## A table of band gap and lattice parameter a for crystals with the spinel structure that contain oxygen

Calculations with PBEsol in Quantum ESPRESSO provide the band gap and lattice parameter a of the 8 crystals with the spinel structure that contain oxygen gathered in the table below. Measured band gaps are usually larger than those calculated with PBEsol.

| crystal | band gap (eV) | a (Å) |
|---|---|---|
| MgGa2O4 | 3.296 | 8.36 |
| Co2SiO4 | 0.000 | 8.06 |
| MgIn2O4 | 1.947 | 8.94 |
| ZnRh2O4 | 0.829 | 8.50 |
| CrIn2O4 | 0.000 | 8.98 |
| MgAl2O4 | 5.228 | 8.11 |
| AlFe2O4 | 0.000 | 8.25 |
| Ga2FeO4 | 0.000 | 8.37 |

The band gap and the lattice parameter a of these crystals do not appear to be related in any clear way.